# Minimum optical phonon frequency, volume per atom and maximum zone-centre phonon frequency without LO shift of crystals of three elements

Below are 13 crystals of three elements with their minimum optical phonon frequency, volume per atom and maximum zone-centre phonon frequency without LO shift. The values come from PET-MAD-S 1.6 calculations run in UPET.

| crystal | structure | min. optical phonon at Γ (cm⁻¹) | volume per atom (Å³) | max. phonon at Γ, no LO shift (cm⁻¹) |
|---|---|---|---|---|
| SiGe5Sb8 | Pm | -39 | 31.617 | 342.17 |
| ZnCdSe2 | P-4m2 | 56 | 25.625 | 198.43 |
| InAsS2 | P-6m2 | -42 | 22.421 | 334.02 |
| Mg2AgSb | Heusler | 51 | 20.997 | 195.27 |
| Au4Br3N3 | C2 | -129 | 20.443 | 575.86 |
| Al2In3Ag3 | P-6m2 | -30 | 20.178 | 232.31 |
| LaYO3 | P3m1 | 107 | 14.983 | 483.07 |
| MoTe3O12 | P4/mmm | -204 | 13.605 | 977.43 |
| ZrTaC2 | P4/mmm | 155 | 12.021 | 606.26 |
| NaAlH4 | I4_1/a | 122 | 11.373 | 1829.97 |
| CuBiH4 | R-3m | -292 | 10.259 | 1480.81 |
| WMo3N4 | P2/m | -231 | 9.984 | 593.39 |
| Li4CuF5 | R-3m | -68 | 8.599 | 615.66 |

The maximum zone-centre phonon frequency without LO shift is highest for NaAlH4, at 1829.97 cm⁻¹, and lowest for Mg2AgSb, at 195.27 cm⁻¹. In most pairs of crystals, the one with the higher maximum zone-centre phonon frequency without LO shift has the smaller volume per atom.

Compare SiGe5Sb8 with Mg2AgSb. With 342.17 cm⁻¹ against 195.27 cm⁻¹, SiGe5Sb8 has the higher maximum zone-centre phonon frequency without LO shift. Its volume per atom, however, is larger, at 31.617 Å³ against 20.997 Å³. The tendency also fails for MoTe3O12 and WMo3N4. With 977.43 cm⁻¹ against 593.39 cm⁻¹, MoTe3O12 has the higher maximum zone-centre phonon frequency without LO shift, but its volume per atom is larger: 13.605 Å³ compared with 9.984 Å³ for WMo3N4. A negative frequency in this table stands for an imaginary one. It means the structure is not stable in this form.